The table below lists the band gap and Young's modulus of 8 crystals of space group Imm2, all calculated with PBEsol in VASP.

| crystal | band gap (eV) | Young's modulus (GPa) |
|---|---|---|
| Al3In2P5 | 1.458 | 102.29 |
| AlCuPt | 0.000 | 176.72 |
| Ta2AlRhO8 | 0.825 | 273.99 |
| Ga3AsN2 | 0.000 | 177.92 |
| AlB2P3 | 0.259 | 225.14 |
| CdHg4S5 | 0.000 | 44.36 |
| TaVP2 | 0.000 | 297.76 |
| Zn2HgSe3 | 0.296 | 61.17 |

The mean band gap was 0.635 eV among the 4 crystals that contain aluminium and 0.074 eV among the rest. In this table, knowing the Young's modulus of a crystal said little about its band gap.